This table contains calculated values of the density of states near the Fermi level and volume per atom for 12 crystals of three elements. The calculations were made with PBE in VASP.

```
crystal    structure  DOS within 0.2 eV of the Fermi level (states/eV per atom)  volume per atom (Å³)
NbV3C4        P4/mmm                                                       0.55                  9.67
HfTiN2          C2/m                                                       0.41                 10.76
ZrTa2N3        P-3m1                                                       0.38                 11.19
Co2NiPt       P4/mmm                                                       1.05                 12.22
Ru2MoSi6        Immm                                                       0.26                 13.44
TiAlCo          P3m1                                                       1.07                 14.36
TiTaSi2         R-3m                                                       0.62                 16.76
Nb2WMo          Pmm2                                                       0.62                 16.89
AgAu2Pd        P-6m2                                                       0.40                 17.20
In2Ag3Sn2       C2/m                                                       0.36                 22.92
NbTlSn2       P6_3mc                                                       0.57                 24.25
ScSbTe3         Immm                                                       0.62                 31.22
```

ScSbTe3 has the largest volume per atom of the table, 31.22 Å³, and NbV3C4 the smallest, 9.67 Å³. Sorting by the density of states near the Fermi level does not bring the volume per atom into any recognisable order.